I computed mean nearest-neighbour distance and maximum zone-centre phonon frequency without LO shift for 12 crystals of space group P4/mmm with PBEsol, using VASP. The results are in the table. Unlike the other columns, the mean atomic mass needs no calculation. The formula gives it.

| crystal | mean atomic mass (u) | mean nearest-neighbour distance (Å) | max. phonon at Γ, no LO shift (cm⁻¹) |
|---|---|---|---|
| NiSi2 | 38 | 2.3612 | 475.87 |
| LiAu2N | 104 | 2.0372 | 630.47 |
| Cd7Ge | 107 | 3.0806 | 125.37 |
| Al2PtIr | 110 | 2.6160 | 398.84 |
| Cs2LiBiBr6 | 96 | 2.9629 | 203.56 |
| Be2PtRu | 79 | 2.3986 | 505.06 |
| LiTl2BiCl6 | 84 | 2.7230 | 258.16 |
| LiAuCl2 | 69 | 2.8047 | 221.89 |
| NaSb | 72 | 3.2563 | 182.47 |
| KHf2AlO6 | 52 | 2.1519 | 924.51 |
| NiAg3 | 96 | 2.6766 | 222.16 |
| MnFe2Co | 56 | 2.4105 | 230.60 |

Of all entries, KHf2AlO6 has the highest maximum zone-centre phonon frequency without LO shift (924.51 cm⁻¹) and Cd7Ge the lowest (125.37 cm⁻¹). Where the maximum zone-centre phonon frequency without LO shift is higher, the mean nearest-neighbour distance is mostly smaller. Al2PtIr and MnFe2Co go against this. Al2PtIr has the higher maximum zone-centre phonon frequency without LO shift (398.84 cm⁻¹ against 230.60 cm⁻¹), yet its mean nearest-neighbour distance is larger: 2.6160 Å against 2.4105 Å.